Calculated values of the volume per atom and density are reported for 8 crystals that contain oxygen. UPET was used throughout, with PET-OMat-S as the method.

| crystal | structure | volume per atom (Å³) | density (g/cm³) |
|---|---|---|---|
| LiMnPO4 | R-3 | 12.28 | 3.03 |
| LiNbO3 | Amm2 | 13.03 | 3.77 |
| KScFe2O4 | P4/mmm | 13.62 | 3.96 |
| SrNiSi2O6 | C2/c | 11.84 | 4.19 |
| Li2IrO3 | C2/m | 13.23 | 5.32 |
| Ca2LaTaO6 | I4/m | 14.79 | 5.57 |
| BiVO4 | I4_1/amd | 14.86 | 6.03 |
| Ag2O | CdI2 type | 14.66 | 8.75 |

- The density ranges from 3.03 g/cm³ for LiMnPO4 to 8.75 g/cm³ for Ag2O.
- Crystals with a larger volume per atom tend to have a higher density as well.
- A deviation is observed for LiNbO3 compared with SrNiSi2O6. Its volume per atom is larger (13.03 Å³ against 11.84 Å³), but its density (3.77 g/cm³) is lower than that of SrNiSi2O6 (4.19 g/cm³).
- Density follows directly from the mean atomic mass and the volume per atom: the former, in u, is divided by the latter, in Å³, and the quotient is multiplied by 1.6605 to yield g/cm³.